Below are 7 crystals of space group P3m1 that contain sulfur with their minimum direct gap, effective hole mass and lattice parameter a. All values were calculated with PBEsol+D3(BJ) in GPAW.

| crystal | minimum direct gap (eV) | hole mass (mₑ) | a (Å) |
|---|---|---|---|
| Zn3BeS4 | 2.675 | 0.49 | 3.657 |
| Zn2BeSeS2 | 2.116 | 0.38 | 3.698 |
| BeCdSeS | 1.011 | 0.35 | 3.743 |
| MgZn2SeS2 | 1.846 | 0.34 | 3.881 |
| Zn2CdSeS2 | 1.326 | 0.28 | 3.913 |
| CaZn2SeS2 | 1.687 | 0.46 | 3.956 |
| Zn4TeSe2S | 0.442 | 0.27 | 3.958 |

Of all the crystals here, Zn4TeSe2S has the largest lattice parameter a (3.958 Å) and Zn3BeS4 the smallest (3.657 Å). In most cases a larger minimum direct gap goes with a smaller lattice parameter a, although there are exceptions. The trend breaks down for CaZn2SeS2 and BeCdSeS. Although CaZn2SeS2 has the larger minimum direct gap of the two (1.687 eV and 1.011 eV), its lattice parameter a is larger than that of BeCdSeS (3.956 Å and 3.743 Å). Split the table into the 3 crystals that contain beryllium and the rest, and the mean lattice parameter a is 3.699 Å in the first group and 3.927 Å in the second.